# Computed mean nearest-neighbour distance and density of crystals that contain silicon

The table below covers 15 crystals that contain silicon. Its columns give the mean nearest-neighbour distance and density. None of these values was measured. They come from MACE-MPA-0 calculations in MACE 0.3.16. No calculation is behind the mean atomic mass. You can read it off the formula.

| crystal | structure | mean atomic mass (u) | mean nearest-neighbour distance (Å) | density (g/cm³) |
|---|---|---|---|---|
| Pd3PtSi4 | Amm2 | 78.3 | 2.447 | 9.17 |
| Ta3Al2SiC5 | P1 | 62.3 | 2.028 | 9.08 |
| LaAg3Si2 | P6/mmm | 86.4 | 2.803 | 7.15 |
| ZrNbSiGe | Pmm2 | 71.2 | 2.669 | 6.78 |
| Hf2TiSiO8 | Pm | 46.7 | 1.830 | 6.77 |
| SiSn3 | I-42d | 96.1 | 2.832 | 6.36 |
| Al2SiSnO6 | R3 | 29.7 | 1.894 | 4.83 |
| TiNbSi4 | Amm2 | 42.2 | 2.512 | 4.80 |
| Si3Ge3Sn2 | Pm | 67.4 | 2.465 | 4.47 |
| Si4Ge3SnC2 | Cm | 47.3 | 2.083 | 4.42 |
| Si5Ge2Sn2C | Cm | 53.5 | 2.253 | 4.19 |
| Si8Ge3Sn | P3m1 | 46.8 | 2.411 | 3.48 |
| Si7Ge2Sn | Cm | 46.1 | 2.399 | 3.43 |
| Mg3SiGe2P3N3 | P31m | 31.8 | 1.984 | 3.25 |
| Si7C | Amm2 | 26.1 | 2.154 | 2.45 |

SiSn3 has the largest mean nearest-neighbour distance in the table, at 2.832 Å. Hf2TiSiO8 has the smallest mean nearest-neighbour distance, at 1.830 Å. Compare the mean atomic mass with the mean nearest-neighbour distance. On the whole, a higher mean atomic mass comes with a larger mean nearest-neighbour distance. Compare Ta3Al2SiC5 with TiNbSi4. The mean atomic mass is 62.3 u for Ta3Al2SiC5 and 42.2 u for TiNbSi4. By the tendency, you would expect the opposite of what we find: the mean nearest-neighbour distance of Ta3Al2SiC5 is smaller, 2.028 Å against 2.512 Å. A similar mean atomic mass does not mean a similar mean nearest-neighbour distance. Hf2TiSiO8 and Si8Ge3Sn show this: 46.7 u and 46.8 u for the mean atomic mass, but 1.830 Å and 2.411 Å for the mean nearest-neighbour distance.